Computed band gaps of crystals of four elements

The band gaps of 13 crystals of four elements were calculated with HSE06@PBE in GPAW 26.7.0 and are listed below. Before these calculations, the structures had been relaxed with PBEsol. The mean atomic mass follows directly from the formula and was not calculated.

| crystal | structure | band gap (eV) | mean atomic mass (u) |
|---|---|---|---|
| TlBiTeSe | C2/m | 0.5 | 155.0 |
| AlGa2In2As5 | I-4m2 | 0.9 | 77.1 |
| MgHgTeSe | Pmm2 | 1.2 | 107.9 |
| ZnAg2SnS4 | I-42m | 1.2 | 66.0 |
| Cs2Tl2BrCl5 | I4mm | 1.3 | 93.2 |
| AlGa7As5P3 | Pm | 1.8 | 61.4 |
| Mg2GeSnO6 | Cm | 2.0 | 33.6 |
| Rb2LiRhBr6 | P-3m1 | 2.9 | 76.0 |
| ZrSnPb2O6 | I4/m | 3.4 | 72.0 |
| Ba2CaMoO6 | I4/m | 4.1 | 50.7 |
| Rb2LiMoF6 | Fm-3m | 4.2 | 38.8 |
| La2YNbO7 | Ama2 | 4.9 | 52.0 |
| NaH2ClO | Cmcm | 6.6 | 15.3 |

NaH2ClO has the largest band gap in the table, 6.6 eV, and TlBiTeSe the smallest, 0.5 eV. The mean atomic mass tends to be lower where the band gap is larger. This does not hold for La2YNbO7 and Mg2GeSnO6. The band gap of La2YNbO7, 4.9 eV, exceeds the 2.0 eV of Mg2GeSnO6, but the mean atomic mass of La2YNbO7 is higher: 52.0 u against 33.6 u. The tendency fails for Rb2LiRhBr6 and ZnAg2SnS4 too: with 2.9 eV against 1.2 eV, Rb2LiRhBr6 has the larger band gap, but with 76.0 u against 66.0 u, its mean atomic mass is higher than that of ZnAg2SnS4.